The table below gives elastic constant C12, volume per atom and longitudinal speed of sound for 10 crystals of space group F-43m that contain molybdenum. All values were obtained from MACE-MPA-0 calculations carried out in MACE.

```
crystal   C12 (GPa)  volume per atom (Å³)  longitudinal speed of sound (km/s)
InMo4Se8      56.44                  21.8                               4.214
FeMo4Se8      57.72                  20.6                               4.525
AlMo4Se8      61.03                  20.8                               4.530
YTaMo4       141.66                  18.3                               4.908
NbCo4Mo      167.29                  12.4                               5.655
TiNiWMo      185.70                  14.6                               5.220
AlCoMo2      196.00                  13.9                               6.128
TaRuWMo      232.17                  15.9                               5.348
TaIrWMo      269.94                  16.0                               4.428
TaRhWMo      272.94                  15.9                               4.981
```

The highest longitudinal speed of sound in the table belongs to AlCoMo2 (6.128 km/s), and the lowest to InMo4Se8 (4.214 km/s). As a rule, though not without exceptions, the crystals with the larger volumes per atom show the lower longitudinal speeds of sound. AlMo4Se8 runs against this trend. Its volume per atom is larger than that of TaIrWMo (20.8 Å³ against 16.0 Å³), yet its longitudinal speed of sound is higher (4.530 km/s against 4.428 km/s).